**Table of minimum direct gaps for crystals of four elements**

Listed here are minimum direct gaps for 9 crystals of four elements. The values were obtained from calculations with HSE06 in the unnamed plane-wave code. Before these calculations, the structures were relaxed with r2SCAN. The mean atomic mass was obtained from the formula, not from the calculations.

| crystal | structure | minimum direct gap (eV) | mean atomic mass (u) |
|---|---|---|---|
| AlIn2Sb2As | P3m1 | 0.17 | 95.84 |
| ZrHfPb2O6 | Fm-3m | 3.49 | 78.01 |
| Ga3In4AsP6 | Cm | 1.59 | 66.37 |
| ZrTi2Pb3O9 | Cmmm | 3.32 | 63.50 |
| Ba2HfTiO6 | Amm2 | 4.71 | 59.70 |
| Y2ScAg3O6 | C2/m | 3.74 | 53.53 |
| Al4SbAs2P | R3m | 1.42 | 51.31 |
| Mg2GaIn3O8 | R-3m | 3.63 | 42.20 |
| Mg2VGaP4 | I-4 | 1.30 | 36.65 |

Within this set, the mean atomic mass and the minimum direct gap vary without a clear connection. Among the listed crystals, 5 contain oxygen. Their mean minimum direct gap is 3.78 eV, compared with 1.12 eV for the rest.